**Crystals of space group P6_3/mmc and their basal-plane thermal expansion coefficient at 300 K, bulk modulus, Poisson's ratio and minimum optical phonon frequency**

The table below lists the basal-plane thermal expansion coefficient at 300 K, bulk modulus, Poisson's ratio and minimum optical phonon frequency of 9 crystals of space group P6_3/mmc. All values were calculated with PBEsol in VASP.

```
crystal  basal-plane thermal expansion coefficient at 300 K (×10⁻⁶/K)  bulk modulus (GPa)  Poisson's ratio  min. optical phonon at Γ (cm⁻¹)
TiN                                                               4.8              240.64            0.315                           276.05
AlInO3                                                            6.8              196.95            0.299                            91.03
KNbO2                                                             7.0              152.90            0.238                            71.40
LiNbO2                                                            7.7              165.63            0.228                            70.48
InAgO2                                                            8.3              123.63            0.382                            28.86
NaNbSe2                                                           9.3               68.01            0.240                            39.53
RbAuTe                                                            9.6               31.74            0.300                            28.91
BaAgBi                                                           14.8               39.59            0.241                            26.66
K3Bi                                                             32.4               11.69            0.286                            27.02
```

Of the crystals in the table, InAgO2 had the highest Poisson's ratio, at 0.382, and LiNbO2 the lowest, at 0.228. Within this set of crystals, the Poisson's ratio and the basal-plane thermal expansion coefficient at 300 K showed no clear connection. A mean Poisson's ratio of 0.235 was found for the 3 crystals that contain niobium, and one of 0.304 for the rest.